The table lists the maximum atomic spin moment, degree of spin polarisation near the Fermi level and density of 7 crystals of space group F-43m, calculated with PBE in VASP 6.6.1.

| crystal | max. spin moment of an atom (μB) | degree of spin polarisation (%) | density (g/cm³) |
|---|---|---|---|
| GdYAl4 | 6.92 | 24 | 4.79 |
| SrDyPbSbO6 | 4.82 | 100 | 7.52 |
| MnCoNiSi | 3.21 | 47 | 7.32 |
| CrCoIrPb | 2.71 | 88 | 13.55 |
| TiNbFe4 | 1.61 | 22 | 7.80 |
| LuYCo4 | 1.12 | 66 | 9.22 |
| VFeCoGe | 1.05 | 84 | 8.33 |

Maximum atomic spin moment and density are negatively correlated in this set: crystals whose maximum atomic spin moment is larger mostly have a lower density. One exception concerns CrCoIrPb and VFeCoGe. The maximum atomic spin moment is larger for CrCoIrPb (2.71 μB) than for VFeCoGe (1.05 μB), whereas the density is higher for CrCoIrPb (13.55 g/cm³) than for VFeCoGe (8.33 g/cm³).